Below are 10 crystals that contain phosphorus with their c-axis lattice thermal conductivity at 300 K, effective hole mass and static permittivity. Each value was computed in VASP 6.6.1 at the PBEsol level.

```
crystal   structure  c-axis lattice thermal conductivity at 300 K (W/(m K))  hole mass (mₑ)  static relative permittivity
B6P            R-3m                                                   176.7           0.718                          7.93
AlGa2P3        P3m1                                                    40.1           0.243                         11.96
AlGa4P5         R3m                                                    39.0           0.231                         12.24
Al2GaP3       I-4m2                                                    30.3           0.296                         11.21
CuPN2         I-42d                                                    17.4           1.742                         10.92
LuPO4      I4_1/amd                                                    16.9           2.981                          9.02
InPO4      I4_1/amd                                                     8.7           3.809                          9.73
BPSe4           I-4                                                     6.6           0.372                         10.11
SrMg2AsP       P3m1                                                     5.2           0.287                         14.62
Sr2PCl         R-3m                                                     1.1           0.701                         13.69
```

In most cases, where the static permittivity is higher, the effective hole mass is smaller. Not all pairs follow the trend. InPO4 has a higher static permittivity than B6P (9.73 vs. 7.93). Its effective hole mass is larger, though: 3.809 mₑ vs. 0.718 mₑ. Top of the range in static permittivity: SrMg2AsP, 14.62. Bottom: B6P, 7.93.